### Density and mean nearest-neighbour distance of crystals of space group R-3m

For 8 crystals of space group R-3m, the density and mean nearest-neighbour distance were calculated with PET-MAD-S 1.6 using UPET 0.3.1, and the results are given below. The column for mean atomic mass was derived from the chemical formula, not calculated.

```
crystal,density (g/cm³),mean atomic mass (u),mean nearest-neighbour distance (Å)
PtRu,17.2,148.1,2.72
ZrTi3N4,5.9,36.4,2.15
ZrVN2,6.8,42.5,2.16
TaAgN2,9.8,79.2,2.09
Na2IF,3.6,48.0,2.70
ZrHf3C4,11.1,84.3,2.33
GaPb,8.8,138.5,3.18
ZrZnH6,5.0,20.3,1.85
```

Of all entries, the density of PtRu was highest (17.2 g/cm³), and that of Na2IF was lowest (3.6 g/cm³). As a tendency, the mean atomic mass was higher for crystals with a higher density. One exception was ZrTi3N4: its density was higher than that of Na2IF (5.9 g/cm³ against 3.6 g/cm³), yet its mean atomic mass was lower (36.4 u against 48.0 u). Its volume per atom of 21.89 Å³, against 10.18 Å³ for ZrTi3N4, made Na2IF the less dense crystal even though its atoms were heavier.